Table of band gap and mean nearest-neighbour distance for crystals of space group P-4m2

For 15 crystals of space group P-4m2 I computed the band gap and mean nearest-neighbour distance using PBEsol as implemented in the unnamed code. The values are collected below. The mean atomic mass is determined by the formula and is not a computed result.

```json
[
  {"crystal": "Al2WMo5", "mean atomic mass (u)": 89.69, "band gap (eV)": 0.000, "mean nearest-neighbour distance (Å)": 2.5331},
  {"crystal": "InAlN2", "mean atomic mass (u)": 42.45, "band gap (eV)": 1.112, "mean nearest-neighbour distance (Å)": 1.9753},
  {"crystal": "ZnCuO2", "mean atomic mass (u)": 40.23, "band gap (eV)": 0.000, "mean nearest-neighbour distance (Å)": 1.9534},
  {"crystal": "HfTiSe4", "mean atomic mass (u)": 90.37, "band gap (eV)": 0.000, "mean nearest-neighbour distance (Å)": 2.6010},
  {"crystal": "InAgSe2", "mean atomic mass (u)": 95.16, "band gap (eV)": 0.000, "mean nearest-neighbour distance (Å)": 2.6020},
  {"crystal": "TiSiC2", "mean atomic mass (u)": 24.99, "band gap (eV)": 0.365, "mean nearest-neighbour distance (Å)": 1.9361},
  {"crystal": "TiNbO4", "mean atomic mass (u)": 34.13, "band gap (eV)": 0.000, "mean nearest-neighbour distance (Å)": 1.9589},
  {"crystal": "Si3Ge4Sn", "mean atomic mass (u)": 61.69, "band gap (eV)": 0.163, "mean nearest-neighbour distance (Å)": 2.4377},
  {"crystal": "LaTaO4", "mean atomic mass (u)": 63.98, "band gap (eV)": 1.981, "mean nearest-neighbour distance (Å)": 2.1555},
  {"crystal": "La2O3", "mean atomic mass (u)": 65.16, "band gap (eV)": 2.167, "mean nearest-neighbour distance (Å)": 2.3938},
  {"crystal": "GeSn2C", "mean atomic mass (u)": 80.52, "band gap (eV)": 0.000, "mean nearest-neighbour distance (Å)": 2.3510},
  {"crystal": "MgZnSe2", "mean atomic mass (u)": 61.91, "band gap (eV)": 1.757, "mean nearest-neighbour distance (Å)": 2.4928},
  {"crystal": "ZrTiNi2Ge2", "mean atomic mass (u)": 66.96, "band gap (eV)": 0.671, "mean nearest-neighbour distance (Å)": 2.4623},
  {"crystal": "Y2I2NCl", "mean atomic mass (u)": 80.18, "band gap (eV)": 0.519, "mean nearest-neighbour distance (Å)": 2.8382},
  {"crystal": "ZnSnS2", "mean atomic mass (u)": 62.05, "band gap (eV)": 0.000, "mean nearest-neighbour distance (Å)": 2.4508}
]
```

I see no clear relation between the band gap and the mean atomic mass in this table.